### Calculated bulk modulus, formation energy and Debye temperature for crystals that contain cadmium

The table lists the bulk modulus, formation energy and Debye temperature of 10 crystals that contain cadmium, calculated with SevenNet-0+D3(BJ) in SevenNet 0.13.0.

| crystal | bulk modulus (GPa) | formation energy (eV/atom) | elastic Debye temperature (K) |
|---|---|---|---|
| CdHgTeS (P3m1) | 43.40 | -0.28 | 95.8 |
| CdHg4Te5 (I-4m2) | 39.80 | -0.16 | 101.8 |
| MgCdHgO3 (Cm) | 98.03 | -1.33 | 221.4 |
| ZnCd2O3 (Imm2) | 110.95 | -1.17 | 255.9 |
| Mg2ZnCd2HgO6 (Cm) | 105.22 | -1.52 | 276.9 |
| In2CdO4 (spinel) | 134.73 | -1.55 | 331.0 |
| Mg2Zn2CdO5 (R3m) | 119.37 | -1.86 | 367.8 |
| Cd2SiGeO6 (R3) | 164.55 | -1.81 | 426.4 |
| CdTiO3 (R3c) | 132.27 | -2.32 | 433.0 |
| MgCdGeSnO6 (R3) | 153.90 | -1.88 | 454.6 |

The Debye temperature mostly increases together with the bulk modulus. Compared with CdHg4Te5, CdHgTeS has a higher bulk modulus (43.40 GPa against 39.80 GPa) but a lower Debye temperature (95.8 K against 101.8 K), contrary to the trend. Crystals that contain mercury, 4 in number, have a mean bulk modulus of 71.61 GPa, whereas the others have one of 135.96 GPa.